For 10 crystals that contain nitrogen, the effective hole mass, minimum direct gap and effective electron mass were computed at the WC level with SIESTA 5.4.2. The table gives the results. All crystals entered the calculations in structures previously relaxed with PBE. The mean atomic mass listed here is derived from the formula rather than calculated.

<table>
<tr><th>crystal</th><th>hole mass (mₑ)</th><th>mean atomic mass (u)</th><th>minimum direct gap (eV)</th><th>electron mass (mₑ)</th></tr>
<tr><td>Sc5AlN6 (P31m)</td><td>0.370</td><td>27.98</td><td>0.7</td><td>0.45</td></tr>
<tr><td>ScGaIn2N4 (P3m1)</td><td>0.630</td><td>50.04</td><td>0.8</td><td>0.14</td></tr>
<tr><td>Si2GeSn3N8 (C2)</td><td>1.508</td><td>42.64</td><td>1.0</td><td>0.19</td></tr>
<tr><td>Sc4InN5 (C2/m)</td><td>0.490</td><td>36.47</td><td>1.3</td><td>0.40</td></tr>
<tr><td>Si3Ge3N8 (R-3m)</td><td>0.629</td><td>29.59</td><td>1.4</td><td>0.32</td></tr>
<tr><td>Al2GaInN4 (Pm)</td><td>0.533</td><td>36.82</td><td>1.6</td><td>0.21</td></tr>
<tr><td>AlGa2N3 (P3m1)</td><td>0.445</td><td>34.74</td><td>2.2</td><td>0.19</td></tr>
<tr><td>Al2Ga3N5 (I-4m2)</td><td>0.518</td><td>33.32</td><td>2.3</td><td>0.21</td></tr>
<tr><td>Al2BAsN4 (Pm)</td><td>1.348</td><td>24.47</td><td>2.4</td><td>0.95</td></tr>
<tr><td>GaAlN2 (Pmn2_1)</td><td>0.578</td><td>31.18</td><td>2.8</td><td>0.24</td></tr>
</table>

No crystal in the table exceeds the effective electron mass of Al2BAsN4, and none falls below that of ScGaIn2N4. Crystals with a higher mean atomic mass mostly have a smaller effective electron mass. Compare Sc4InN5 and Al2Ga3N5: the mean atomic mass is 36.47 u for Sc4InN5 and 33.32 u for Al2Ga3N5, while the effective electron mass is 0.40 mₑ and 0.21 mₑ. Against the tendency, the effective electron mass of Sc4InN5 is larger.